A survey of outward shift of the neighbours, defect formation energy and maximum shift of a host atom in point defects in crystals that contain arsenic

All entries in the table below, the outward shift of the neighbours, defect formation energy and maximum shift of a host atom of 9 point defects in crystals that contain arsenic, are results of calculations with r2SCAN+D3(BJ)-ATM performed in the unnamed plane-wave code.

| crystal | crystal structure | defect | mean outward shift of neighbours (Å) | defect formation energy (eV) | max. shift of a host atom (Å) |
|---|---|---|---|---|---|
| AlGaInAs3 | Cm | As vacancy (next to 2 Al and 2 In), cell of 35 atoms | -0.203 | 3.3 | 0.544 |
| In8As5N3 | I-4m2 | As vacancy (site 1 of 2), cell of 31 atoms | -0.121 | 1.5 | 0.498 |
| GaInAs2 | R3m | In vacancy, cell of 27 atoms | -0.321 | 3.5 | 0.450 |
| Ga2AsP | Pm | P vacancy (site 2 of 3), cell of 23 atoms | -0.097 | 3.6 | 0.325 |
| Ga3InSb3As | Amm2 | Ga vacancy (next to 2 As and 2 Sb), cell of 31 atoms | -0.150 | 2.3 | 0.288 |
| Al2In2AsP3 | Amm2 | As-on-Al antisite (next to 4 P), cell of 32 atoms | 0.135 | 3.0 | 0.171 |
| Al3Ga3Sb5As | Cm | As-on-Sb antisite (site 3 of 5), cell of 24 atoms | -0.126 | -0.6 | 0.149 |
| MgBe2As2 | P-3m1 | Be-on-Mg antisite, cell of 45 atoms | -0.018 | 2.0 | 0.114 |
| AlIn5As6 | Cm | As-on-In antisite (site 1 of 5), cell of 36 atoms | -0.014 | 2.2 | 0.021 |

The maximum shift of a host atom is largest for the As vacancy in AlGaInAs3 (0.544 Å) and smallest for the As-on-In antisite in AlIn5As6 (0.021 Å). On the whole, the outward shift of the neighbours is smaller in crystals whose maximum shift of a host atom is larger, although not in every case. A counterexample is provided by the As vacancy in In8As5N3 and the Ga vacancy in Ga3InSb3As. With a maximum shift of a host atom of 0.498 Å, the As vacancy in In8As5N3 lies above the Ga vacancy in Ga3InSb3As at 0.288 Å, but its outward shift of the neighbours, at -0.121 Å, is larger than the -0.150 Å found for the Ga vacancy in Ga3InSb3As. Defect energies are for neutral defects, with atoms exchanged with the pure elements.